Band gaps of crystals that contain potassium

We calculated the band gaps of 10 crystals that contain potassium with HSE03, using VASP 6.6.1. The results are shown in the table below. The crystal structures used here were relaxed beforehand with a different method, PBEsol. The mean atomic mass is not a result of the calculations. It follows directly from the chemical formula.

```
crystal,structure,mean atomic mass (u),band gap (eV)
CsKICl,P4/mmm,83.6,4.811
Rb4KNaAu2O2,P4/mmm,83.0,1.152
KAlTe2,I4/mcm,80.3,2.211
K2TeBr3Cl3,R3m,61.3,2.669
KLaS2,R-3m,60.5,3.283
KBr,rock salt,59.5,5.437
KSn2BiO6,P4/mmm,58.1,3.125
K2BrCl,P4/mmm,48.4,5.773
K2CuAsCl6,Fm-3m,42.9,1.222
K3Mo2IO7,P6_3/mmc,42.2,3.633
```

The crystal with the largest band gap is K2BrCl (5.773 eV), and the one with the smallest band gap is Rb4KNaAu2O2 (1.152 eV). The mean atomic mass and the band gap show no clear connection in these results. On average, the band gap is 4.626 eV for the 3 crystals that contain bromine and 2.777 eV for all the others.